For 11 crystals that contain magnesium, we calculated the density and density of states near the Fermi level. The calculations used LDA and were carried out in SIESTA.

```
crystal       structure  density (g/cm³)  DOS within 0.2 eV of the Fermi level (states/eV per atom)
MgCo3O4          P4/mmm             6.32                                                      1.437
MgZnNi2         Heusler             7.31                                                      0.553
MgGe2            rutile             3.85                                                      0.551
MgCuO2            P-6m2             4.72                                                      0.438
Sr2MgPdO4        P4/mmm             4.60                                                      0.430
Mg2Ni      antifluorite             3.32                                                      0.371
Mg3Zn          P6_3/mmc             3.12                                                      0.317
MgHg2AsP           P3m1             8.54                                                      0.206
MgZnS2           P4/mmm             3.90                                                      0.173
MgSnSb2             R3m             4.75                                                      0.153
Mg2SnPBr3        P4/mmm             4.22                                                      0.145
```

At the top of the density of states near the Fermi level scale sits MgCo3O4, with 1.437 states/eV per atom. At the bottom sits Mg2SnPBr3, with 0.145 states/eV per atom. There is no clear link between the density of states near the Fermi level and the density in these crystals.